The table below lists the elastic constant C12, Poisson's ratio and elastic constant C11 of 17 crystals that contain nickel, calculated with PET-OMat-S in UPET 0.3.1.

| crystal | C12 (GPa) | Poisson's ratio | C11 (GPa) |
|---|---|---|---|
| Co9Ni2Pt (P4/mmm) | 115.98 | 0.24 | 234.36 |
| ZrNiGe (half-Heusler) | 83.76 | 0.27 | 249.62 |
| TiAl2Ni (Heusler) | 102.78 | 0.38 | 139.76 |
| Ni3PdSiGe (P3m1) | 184.45 | 0.36 | 282.02 |
| Co5NiAg6 (P3m1) | 110.15 | 0.35 | 198.76 |
| Fe2Ni (antifluorite) | 119.09 | 0.49 | 125.09 |
| TmNiAs (half-Heusler) | 60.54 | 0.26 | 206.75 |
| InNi4Ge3 (Im-3m) | 115.81 | 0.45 | 137.23 |
| Ti3NiSi8 (Pm-3m) | 89.25 | 0.37 | 131.58 |
| Al4NiPtRu2 (R-3m) | 126.54 | 0.30 | 318.52 |
| NiCuPt (half-Heusler) | 145.43 | 0.49 | 156.31 |
| FeCoNi2 (P4mm) | 64.82 | 0.32 | 323.68 |
| NiPtGe (I-4m2) | 155.63 | 0.40 | 181.95 |
| GaNi (CsCl type) | 136.01 | 0.37 | 170.71 |
| Mn5Ni2Pt3 (P4/mmm) | 80.85 | 0.32 | 216.71 |
| Ni6SiTe2 (I4mm) | 63.16 | 0.34 | 179.55 |
| MnFeCo3Ni3 (P-4m2) | 127.13 | 0.29 | 223.35 |

As a rule, the Poisson's ratio tends to be lower where the elastic constant C11 is higher. Compare Ni3PdSiGe and TmNiAs: Ni3PdSiGe has a higher elastic constant C11, 282.02 GPa against 206.75 GPa, and still its Poisson's ratio of 0.36 is higher than the 0.26 of TmNiAs. The highest elastic constant C11 belongs to FeCoNi2, at 323.68 GPa. The lowest belongs to Fe2Ni, at 125.09 GPa.